Calculated maximum shift of a host atom and defect formation energy of hydrogen interstitials in crystals that contain fluorine

The table lists the maximum shift of a host atom and defect formation energy of 8 hydrogen interstitials in crystals that contain fluorine, calculated with SevenNet-l3i5 in SevenNet.

| crystal | crystal structure | defect | max. shift of a host atom (Å) | defect formation energy (eV) |
|---|---|---|---|---|
| Na3HfF8 | Cmcm | H interstitial, cell of 25 atoms | 0.5 | −3.57 |
| CaCuF4 | I4/mcm | H interstitial, cell of 25 atoms | 1.1 | 0.15 |
| PbClF | P4/nmm | H interstitial, cell of 25 atoms | 0.5 | 1.27 |
| Mg3CdF8 | Pmmm | H interstitial, cell of 37 atoms | 0.6 | 1.95 |
| SrF2 | fluorite | H interstitial, cell of 25 atoms | 0.0 | 2.39 |
| BaSr3F8 | Pm-3m | H interstitial, cell of 25 atoms | 0.0 | 2.40 |
| K2Na3F5 | R-3m | H interstitial, cell of 31 atoms | 0.2 | 2.95 |
| MgF2 | P4_2/mnm | H interstitial, cell of 25 atoms | 0.2 | 3.68 |

The H interstitial in MgF2 has the highest defect formation energy in the table, 3.68 eV, and the H interstitial in Na3HfF8 the lowest, −3.57 eV. Defect formation energy and maximum shift of a host atom mostly run opposite: a higher defect formation energy usually means a smaller maximum shift of a host atom. The H interstitial in K2Na3F5 and the H interstitial in SrF2 go against this. The H interstitial in K2Na3F5 has the higher defect formation energy (2.95 eV against 2.39 eV), yet its maximum shift of a host atom is larger: 0.2 Å against 0.0 Å.

The defects are neutral, and their energies are for atoms exchanged with the pure elements.